We calculated the density, Fermi velocity and lattice parameter a of 21 crystals with the Heusler structure that contain gold. The method was r2SCAN. The program was VASP. The results are collected in the table below. The mean atomic mass was not computed by the program. It is simply worked out from the formula.

```
crystal  mean atomic mass (u)  density (g/cm³)  mean Fermi velocity (×10⁵ m/s)   a (Å)
YTlAu2                 171.81            13.06                            8.90  7.0444
CaCdAu2                136.61            10.74                            9.51  6.9661
YInAu2                 149.42            11.81                            8.77  6.9533
YCdAu2                 148.81            11.88                            7.77  6.9306
LuInAu2                170.93            14.01                            9.43  6.8701
MnAu2Sn                141.90            12.62                            9.92  6.6853
AuPd2Bi                154.70            14.08                            8.56  6.6335
TiInAu2                139.16            12.81                            4.37  6.6090
Au2PdSn                154.77            14.28                            8.08  6.6029
InCuAu2                143.08            13.95                           13.94  6.4833
AuHgPd2                152.60            14.93                            8.03  6.4760
AuPd2Sn                132.13            12.99                            9.91  6.4646
NiAu2Sn                142.84            14.06                            6.52  6.4632
InAuPd2                131.16            12.99                            9.50  6.4489
TiAlAu2                117.20            11.82                            4.57  6.4105
Cu2AuSn                110.69            11.69                           11.82  6.3134
LiAlAu2                106.97            11.72                           13.58  6.2361
Li2AgAu                 79.68             8.78                           10.19  6.2236
Ni2AuSn                108.27            12.46                            7.11  6.1349
AlCu2Au                 87.76            10.62                           12.99  6.0319
Ni2AuSi                 85.61            11.34                            6.99  5.8538
```

There is a tendency in the table. Crystals with a higher mean atomic mass generally show a higher density. It holds for most crystals, but not necessarily for all. The trend has exceptions, and YInAu2 and AuPd2Sn are one example. YInAu2 has a higher mean atomic mass than AuPd2Sn (149.42 u versus 132.13 u). Still, the density of YInAu2 is lower (11.81 g/cm³ versus 12.99 g/cm³).

At first this result may look odd. The atoms of YInAu2 are heavier, but YInAu2 is less dense than AuPd2Sn. The explanation is the volume per atom: 21.0 Å³ for YInAu2 and 16.9 Å³ for AuPd2Sn. Density is mean atomic mass over volume per atom. So the extra room in YInAu2 accounts for its lower density. Which crystal has the highest density? The answer is AuHgPd2, with 14.93 g/cm³. The lowest density is found for Li2AgAu, with 8.78 g/cm³.